Calculated values of the change in volume per atom and substitution energy follow for 8 sulfur-doped crystals. The method is SevenNet-0, and the program is SevenNet 0.13.0.

| crystal | crystal structure | defect | change in volume (%) | substitution energy (eV) |
|---|---|---|---|---|
| Al3AsP2 | Cm | S-doped, cell of 24 atoms | -1.6 | -0.71 |
| In3AsP2 | I-4m2 | S-doped, cell of 30 atoms | -0.5 | -0.55 |
| HfB2 | P6/mmm | S-doped, cell of 54 atoms | 1.1 | 1.95 |
| LaCl3 | P6_3/m | S-doped, cell of 24 atoms | 1.1 | 2.42 |
| CdO | rock salt | S-doped, cell of 32 atoms | 2.8 | 1.65 |
| Ge3N4 | P6_3/m | S-doped, cell of 28 atoms | 3.4 | 1.52 |
| Si3N4 | P6_3/m | S-doped, cell of 28 atoms | 4.7 | 3.33 |
| LiHF2 | R-3m | S-doped, cell of 32 atoms | 6.0 | 5.22 |

In most cases, a crystal whose substitution energy is higher also has a larger change in volume per atom. S-doped LaCl3 and S-doped Ge3N4 run against this tendency. S-doped LaCl3 has the higher substitution energy, 2.42 eV against 1.52 eV, but its change in volume per atom, 1.1 %, is smaller than the 3.4 % of S-doped Ge3N4. Highest value of substitution energy: S-doped LiHF2, 5.22 eV. Lowest value: S-doped Al3AsP2, -0.71 eV.